Crystals that contain ruthenium, bulk modulus, Poisson's ratio, Young's modulus and transverse speed of sound from calculation

Calculations with PBEsol in the unnamed plane-wave code give the bulk modulus, Poisson's ratio, Young's modulus and transverse speed of sound of the 14 crystals that contain ruthenium shown in the table.

```
crystal    structure  bulk modulus (GPa)  Poisson's ratio  Young's modulus (GPa)  transverse speed of sound (km/s)
CaRu2O6        P-31m               103.8             0.32                 113.86                               2.9
Ba2LiRuO6      Fm-3m                96.9             0.28                 127.58                               2.8
RuSn2         I4/mcm               136.7             0.28                 177.97                               2.7
RuGe2         I4/mcm               172.1             0.29                 212.36                               3.0
Al4RuOs       P2_1/c               182.5             0.29                 226.96                               3.3
Al4Ni3Ru      P4/mmm               184.8             0.28                 248.06                               3.8
Al3CoNiRu       P3m1               194.3             0.28                 254.62                               3.8
Al2CoRu       P4/mmm               203.0             0.26                 295.33                               4.0
AgRu3         I4/mmm               273.9             0.29                 340.74                               3.3
RuW          WC type               326.0             0.32                 349.83                               2.9
NiRu2          P-62m               307.2             0.31                 359.28                               3.4
TaAlRu2      Heusler               261.0             0.27                 359.70                               3.5
CoRu            Cmcm               317.6             0.29                 398.07                               3.7
RuW2MoC4        Pmm2               389.4             0.23                 623.47                               4.5
```

Crystals with a higher bulk modulus generally have a higher Young's modulus. RuW departs from this: its bulk modulus is higher than that of TaAlRu2 (326.0 GPa against 261.0 GPa), yet its Young's modulus is lower (349.83 GPa against 359.70 GPa). RuW2MoC4 has the highest bulk modulus in the table, at 389.4 GPa, and Ba2LiRuO6 the lowest, at 96.9 GPa.